Below: density of states near the Fermi level, surface energy, band gap and work function for 6 films that contain phosphorus, as calculated with LDA in SIESTA 5.4.2.

```
crystal,crystal structure,film,DOS within 0.2 eV of the Fermi level (states/eV per atom),surface energy (J/m²),band gap (eV),work function (eV)
WP(100),Pnma,14.2 Å,0.5,2.78,0.0,5.0
BaNiAgP2(100),I-4m2,6.2 Å,0.6,0.92,0.0,3.2
CaMn2AsP(11-20),P3m1,3.7 Å,0.7,1.48,0.0,3.8
VP(11-20),NiAs type,11.0 Å,0.8,2.51,0.0,4.5
Nb2AsP(010),Imm2,6.8 Å,0.6,2.85,0.0,4.6
LiZrSiP(100),P4/nmm,7.1 Å,0.4,2.19,0.0,3.9
```

Crystals with a higher surface energy mostly had a larger work function as well. Nb2AsP(010) and WP(100) were one exception. Although Nb2AsP(010) had the higher surface energy (2.85 J/m², against 2.78 J/m² for WP(100)), its work function of 4.6 eV was smaller than the 5.0 eV of WP(100).